**The band gap, work function, mean nearest-neighbour distance and surface energy of films that contain lead from calculations**

The table lists the band gap, work function, mean nearest-neighbour distance and surface energy of 14 films that contain lead. We calculate all values with PBEsol in Quantum ESPRESSO.

```
crystal         crystal structure    film  band gap (eV)  work function (eV)  mean nearest-neighbour distance (Å)  surface energy (J/m²)
Pb3Se2S(100)                 Immm   6.4 Å            0.0                4.41                               2.9029                    0.6
PbS(110)                rock salt   6.3 Å            0.0                4.31                               2.8731                    0.7
CrPbO4(010)                  Cmmm  13.4 Å            0.0                5.91                               1.9482                    0.5
PdPb4(110)                   Ccce   5.9 Å            0.0                4.00                               2.9049                    0.4
RhPb2(101)                 I4/mcm   4.4 Å            0.0                4.17                               2.7362                    0.8
PbO2(110)                  rutile  14.1 Å            0.0                7.46                               2.1403                    0.7
NbCoPb(110)          half-Heusler   4.2 Å            0.0                4.22                               2.4055                    1.8
Li2AgPb(110)                F-43m   4.7 Å            0.0                3.82                               2.7379                    0.7
GeSnPbC(11-20)               P3m1   6.1 Å            0.0                4.04                               2.1911                    0.1
ZnPbPN(11-20)                P3m1   5.7 Å            0.0                5.26                               2.1020                    0.7
PbBi(001)               rock salt  16.0 Å            0.0                4.28                               3.1400                    0.3
Zr4AlPb(11-20)              P-6m2   5.0 Å            0.0                4.10                               2.8908                    1.5
Ti3Pb(0001)              P6_3/mmc   4.7 Å            0.0                4.23                               2.7405                    1.5
Sc2ZnPb(110)               P4/mmm   4.9 Å            0.0                3.97                               2.8180                    1.0
```

We find no clear connection between the work function and the surface energy of these crystals. Of all the crystals here, NbCoPb(110) shows the highest surface energy, at 1.8 J/m², while GeSnPbC(11-20) shows the lowest surface energy, at 0.1 J/m². With a work function of 4.17 eV for RhPb2(101) and 4.23 eV for Ti3Pb(0001), the two crystals are almost equal in this respect, yet the surface energy is 0.8 J/m² for RhPb2(101) and 1.5 J/m² for Ti3Pb(0001).